**Table of work function and surface energy, films with (010) faces**

The table lists work function and surface energy for 8 films with (010) faces. All values were calculated with PBE in Quantum ESPRESSO 7.5.

\begin{tabular}{lrrrr}
\hline
crystal & crystal structure & film & work function (eV) & surface energy (J/m²) \\
\hline
Ba3Cd2As4(010) & C2/m & 7.0 Å & 3.13 & 0.621 \\
Zr2HfMoC4(010) & Cm & 4.9 Å & 3.61 & 3.015 \\
GeSn(010) & Fmmm & 8.2 Å & 4.21 & 0.440 \\
VW3Si8(010) & Immm & 3.9 Å & 4.46 & 2.317 \\
Ga(010) & Cmce & 15.6 Å & 4.50 & 0.835 \\
MnFe2(010) & Cmmm & 8.0 Å & 4.82 & 2.529 \\
CrAs(010) & Pnma & 3.6 Å & 5.07 & 0.722 \\
RhIrO4(010) & Cmmm & 9.7 Å & 6.21 & 1.142 \\
\hline
\end{tabular}

In this table, the work function does not follow the surface energy in any clear way. The work function is largest for RhIrO4(010) (6.21 eV) and smallest for Ba3Cd2As4(010) (3.13 eV).